Results on lattice parameter a, Debye temperature and bulk modulus for crystals with the half-Heusler structure

For 19 crystals with the half-Heusler structure, the lattice parameter a, Debye temperature and bulk modulus have been calculated with SevenNet-l3i5, using SevenNet. The results are collected in the table below. The mean atomic mass listed in the table is not a result of the calculations but follows directly from the chemical formula.

| crystal | a (Å) | elastic Debye temperature (K) | bulk modulus (GPa) | mean atomic mass (u) |
|---|---|---|---|---|
| TiNiSi | 5.559 | 449 | 188.6 | 45 |
| VNiSi | 5.474 | 425 | 265.4 | 46 |
| TiNiGe | 5.626 | 385 | 170.5 | 60 |
| VCoSi | 5.448 | 382 | 221.9 | 46 |
| NbFeSb | 5.969 | 353 | 173.1 | 90 |
| CaMgGe | 6.799 | 340 | 47.9 | 46 |
| LiZnAs | 5.979 | 328 | 52.9 | 49 |
| AlCoNi | 5.434 | 313 | 140.6 | 48 |
| NbCoSi | 5.665 | 310 | 180.7 | 60 |
| VFeSb | 5.787 | 262 | 207.5 | 76 |
| CoPtSi | 5.524 | 254 | 190.4 | 94 |
| VNiAs | 5.643 | 250 | 116.6 | 62 |
| TaCoSi | 5.659 | 247 | 173.3 | 89 |
| PtIrSi | 5.700 | 240 | 232.5 | 138 |
| ZrPtGe | 6.210 | 233 | 146.8 | 120 |
| SrMgGe | 7.070 | 222 | 39.2 | 62 |
| MgPtSb | 6.358 | 216 | 88.4 | 114 |
| LiPtSi | 5.729 | 162 | 108.9 | 77 |
| ZnAlAu | 6.095 | 127 | 85.3 | 96 |

Crystals with a higher mean atomic mass tend to have a lower Debye temperature, although the relation is not strict. CoPtSi and SrMgGe form an exception: the higher mean atomic mass belongs to CoPtSi (94 u, compared with 62 u), whereas its Debye temperature (254 K) is higher than that of SrMgGe (222 K). Another exception concerns NbFeSb and VNiAs. With a mean atomic mass of 90 u, NbFeSb exceeds VNiAs (62 u) in this respect, but its Debye temperature (353 K) is higher than that of VNiAs (250 K).